Calculated values: volume per atom, Young's modulus, elastic constant C44 and elastic constant C11 of crystals that contain tin

Below are 16 crystals that contain tin with their volume per atom, Young's modulus, elastic constant C44 and elastic constant C11. The values come from calculations with PET-OMat-S, run in UPET.

| crystal | structure | volume per atom (Å³) | Young's modulus (GPa) | C44 (GPa) | C11 (GPa) |
|---|---|---|---|---|---|
| Sn6BiAs3 | R-3m | 33.333 | 12.29 | 4.5 | 46.7 |
| Sr2SnBiP2 | P4mm | 30.190 | 51.38 | 12.3 | 68.0 |
| SnSb | rock salt | 29.495 | 64.57 | 13.6 | 124.5 |
| GeSnO4 | F-43m | 25.096 | 49.10 | 28.1 | 101.6 |
| Si6SnPb | R3m | 24.267 | 92.46 | 32.4 | 121.2 |
| PtSnS4 | P-4m2 | 22.792 | 69.10 | 33.9 | 88.9 |
| Sn5Te3Se2 | R-3m | 30.714 | 52.60 | 37.5 | 66.2 |
| CoAuSn2 | R3 | 20.180 | 77.93 | 38.0 | 121.7 |
| Si6Ge5Sn | P3m1 | 22.867 | 111.47 | 40.4 | 133.5 |
| Mn6InSn | P-6m2 | 14.088 | 139.35 | 52.1 | 163.5 |
| Sc2Ni2SnTe | R3m | 19.218 | 145.50 | 61.5 | 165.5 |
| Si4GeSn2C5 | P3m1 | 13.958 | 198.79 | 65.2 | 244.8 |
| Nb2CoCuSn2 | P3m1 | 17.241 | 141.18 | 69.7 | 219.3 |
| Co2AuSn | P4/mmm | 14.686 | 161.51 | 88.4 | 229.1 |
| SiGe4SnN8 | R3m | 10.480 | 370.17 | 140.7 | 441.7 |
| SiSnC2 | I-42d | 13.104 | 292.64 | 159.1 | 275.7 |

- Most pairs of crystals follow one pattern. The one with the higher Young's modulus has the smaller volume per atom.
- Not every pair fits. For Si6SnPb the Young's modulus is 92.46 GPa, for PtSnS4 it is 69.10 GPa, so Si6SnPb has the higher Young's modulus. Its volume per atom, 24.267 Å³, is still larger than that of PtSnS4, 22.792 Å³.
- Crystals that contain silicon, 5 of them, have a mean volume per atom of 16.935 Å³. The remaining ones have a mean of 23.367 Å³.
- Of these crystals, Sn6BiAs3 has the largest volume per atom, at 33.333 Å³. SiGe4SnN8 has the smallest volume per atom, at 10.480 Å³.